I calculated the minimum direct gaps of 8 crystals that contain iodine with r2SCAN+rVV10, using VASP 6.6.1, and put the results in the table below. The crystal structures come from a prior rev-vdW-DF2 relaxation. The mean atomic mass isn't a calculated result. It follows directly from the formula.

| crystal | structure | mean atomic mass (u) | minimum direct gap (eV) |
|---|---|---|---|
| LuTlPI | R3m | 134.3 | 2.62 |
| SnPbI4 | C2/m | 138.9 | 2.24 |
| SnPbI4 | R-3m | 138.9 | 2.20 |
| Ge3SnI8 | P-6m2 | 112.6 | 2.13 |
| GeSnI2Br2 | R3m | 100.8 | 1.98 |
| SrPbPI | R3m | 113.2 | 1.84 |
| InI | Cmcm | 120.9 | 1.48 |
| GaI | C2/m | 98.3 | 1.32 |

The minimum direct gap ranges from 1.32 eV for GaI up to 2.62 eV for LuTlPI. Crystals with a larger minimum direct gap mostly have a higher mean atomic mass as well, though not in every case. I'd point to Ge3SnI8 and InI as one exception. The minimum direct gap is 2.13 eV for Ge3SnI8 and 1.48 eV for InI, while the mean atomic mass is 112.6 u for Ge3SnI8 and 120.9 u for InI, so the mean atomic mass of Ge3SnI8 is lower despite its larger minimum direct gap.